Band gap and effective electron mass of crystals that contain bromine

This entry recorded the band gap and effective electron mass of 11 crystals that contain bromine. All values were calculated at the LDA level with GPAW 26.7.0 with local orbitals. Before these calculations, all structures had been relaxed using rev-vdW-DF2. Calculations with LDA usually underestimate band gaps compared with measurement, so the values here were expected to be too small.

```
crystal,band gap (eV),electron mass (mₑ)
GePbPBr (Pmn2_1),0.412,0.3
CoBr2Cl (Cmcm),0.457,1.1
In2PBr (P-6m2),0.479,0.6
Co2Br5Cl (Amm2),0.494,1.2
SeBr (Aea2),0.688,0.7
InAgBrCl (Amm2),0.914,0.4
Ga2AsBr (R3m),1.172,0.2
BrF3 (Cmc2_1),1.790,1.3
SnBr2 (Pnma),2.496,0.8
ZnCdBr4 (P2/m),2.575,0.2
CaZnBr4 (P2/m),2.662,0.4
```

Sorting the crystals by effective electron mass left their values of band gap without any clear pattern. The band gap ranged from 0.412 eV for GePbPBr to 2.662 eV for CaZnBr4. The 3 crystals that contain chlorine had a mean band gap of 0.622 eV, the others a mean of 1.534 eV.